## Results for films with (11-20) faces: mean nearest-neighbour distance and surface energy

The table lists the mean nearest-neighbour distance and surface energy of 10 films with (11-20) faces, calculated with SevenNet-0 in SevenNet 0.13.0.

| crystal | crystal structure | film | mean nearest-neighbour distance (Å) | surface energy (J/m²) |
|---|---|---|---|---|
| Cs2IF(11-20) | R-3m | 9.6 Å | 3.09 | 0.043 |
| CsTmS2(11-20) | R-3m | 4.0 Å | 2.83 | 0.368 |
| AlIn2Sb2As(11-20) | P3m1 | 8.9 Å | 2.65 | 0.359 |
| Al4SbAs2P(11-20) | R3m | 10.2 Å | 2.44 | 0.531 |
| ZnHgS2(11-20) | P3m1 | 3.9 Å | 2.33 | 0.142 |
| CdO(11-20) | wurtzite | 7.3 Å | 2.16 | 0.639 |
| NbN(11-20) | WC type | 4.4 Å | 2.12 | 2.124 |
| NaTiO2(11-20) | R-3m | 9.0 Å | 2.07 | 0.739 |
| GaAlN2(11-20) | P3m1 | 4.8 Å | 1.85 | 1.937 |
| WN2(11-20) | P6_3/mmc | 7.3 Å | 1.55 | 1.584 |

The highest surface energy in the table belongs to NbN(11-20), at 2.124 J/m², and the lowest to Cs2IF(11-20), at 0.043 J/m². As the surface energy increases, the mean nearest-neighbour distance mostly decreases. CsTmS2(11-20) and ZnHgS2(11-20) run against this tendency: CsTmS2(11-20) has the higher surface energy (0.368 J/m² against 0.142 J/m²), yet its mean nearest-neighbour distance is larger, 2.83 Å against 2.33 Å. Split by whether they contain nitrogen, the crystals differ in mean surface energy: 1.882 J/m² for those 3, 0.403 J/m² for the others.